Maximum shift of a host atom, defect formation energy and outward shift of the neighbours for a set of arsenic vacancies

Data: maximum shift of a host atom, defect formation energy and outward shift of the neighbours of 17 arsenic vacancies, each value calculated in the unnamed code with PBE.

```
crystal,crystal structure,defect,max. shift of a host atom (Å),defect formation energy (eV),mean outward shift of neighbours (Å)
BAs,zinc blende,"As vacancy, cell of 53 atoms",0.13,5.30,0.13
Al3As2P,Imm2,"As vacancy, cell of 29 atoms",0.50,4.03,-0.23
Al5GaAs6,Pmm2,"As vacancy (site 1 of 4), cell of 23 atoms",0.41,3.90,-0.25
CsRb4Ca2As3,I4/mmm,"As vacancy (4-fold site), cell of 29 atoms",0.12,3.62,0.11
Nb4AsP3,C2,"As vacancy, cell of 31 atoms",0.06,3.55,-0.03
Al3In2As5,C2,"As vacancy (site 3 of 3), cell of 39 atoms",1.01,3.53,-0.18
AlIn2As3,P3m1,"As vacancy (site 1 of 6), cell of 47 atoms",0.87,3.17,-0.08
Ga2AsP,C2,"As vacancy (site 3 of 3), cell of 35 atoms",0.19,3.11,-0.18
In2SbAs,P-4m2,"As vacancy, cell of 31 atoms",0.29,2.43,-0.25
In4Sb3As,P-43m,"As vacancy, cell of 31 atoms",0.68,2.24,0.05
Ca2Mg4AsN3,Cm,"As vacancy, cell of 49 atoms",0.62,2.22,-0.08
Ga3InAs4,Amm2,"As vacancy (next to 2 Ga and 2 In), cell of 31 atoms",0.56,2.04,-0.25
Ga2AsN,Cm,"As vacancy (site 1 of 4), cell of 31 atoms",0.54,1.69,-0.33
Tl3AsSe3,R3m,"As vacancy, cell of 27 atoms",2.19,1.53,-0.75
K2GeAs2,Ibam,"As vacancy, cell of 29 atoms",0.31,1.40,-0.12
Al3AsN2,Imm2,"As vacancy, cell of 29 atoms",0.37,1.11,-0.15
Ca3VAs2C,P-6m2,"As vacancy, cell of 27 atoms",0.17,0.63,0.05
```

In this table, the defect formation energy and the maximum shift of a host atom show no clear relation.

The energies listed are those of neutral defects, where atoms are exchanged with the pure elements.